# Table of mean nearest-neighbour distance, maximum atomic spin moment and density for crystals that contain cadmium

The following entries cover 12 crystals that contain cadmium. Their mean nearest-neighbour distance, maximum atomic spin moment and density are calculated values, obtained with PBE in VASP 6.6.1.

| crystal | mean nearest-neighbour distance (Å) | max. spin moment of an atom (μB) | density (g/cm³) |
|---|---|---|---|
| Mn6Cd2CN (P4/mmm) | 2.17 | 3.15 | 7.4 |
| Mn4CdO8 (C2/m) | 1.96 | 3.66 | 4.7 |
| CdNiAg3Se4 (P-43m) | 2.57 | 0.67 | 5.9 |
| MgCdNi4O8 (I-4m2) | 1.96 | 0.77 | 5.5 |
| SmCd (CsCl type) | 3.38 | 5.52 | 7.3 |
| Mn3Zn2CdTe6 (P312) | 2.89 | 4.10 | 6.5 |
| Mn2CdS4 (spinel) | 2.47 | 3.75 | 4.1 |
| Mn3CdTe4 (R3m) | 2.77 | 4.37 | 4.9 |
| EuCd2Sb2 (P-3m1) | 3.00 | 6.62 | 6.8 |
| V3CdN (Pm-3m) | 2.18 | 0.39 | 7.1 |
| ZnCdCu2O4 (Pm) | 2.01 | 0.22 | 5.8 |
| CrCd2O4 (I4/mmm) | 2.01 | 1.81 | 6.8 |

The maximum atomic spin moment ranges from 0.22 μB for ZnCdCu2O4 to 6.62 μB for EuCd2Sb2. There is a general tendency for the mean nearest-neighbour distance to be larger in crystals with a larger maximum atomic spin moment. The tendency does not hold for Mn4CdO8 and V3CdN. With a maximum atomic spin moment of 3.66 μB, Mn4CdO8 exceeds V3CdN (0.39 μB), while its mean nearest-neighbour distance of 1.96 Å is smaller than the 2.18 Å of V3CdN. A further exception is found in Mn6Cd2CN and CdNiAg3Se4. Although the maximum atomic spin moment of Mn6Cd2CN is larger, at 3.15 μB compared with 0.67 μB, its mean nearest-neighbour distance (2.17 Å) is smaller than that of CdNiAg3Se4 (2.57 Å). The 4 crystals that contain oxygen have a mean maximum atomic spin moment of 1.61 μB, against 3.57 μB for the others. PBE usually gives volumes slightly larger than measured, and so densities slightly too low.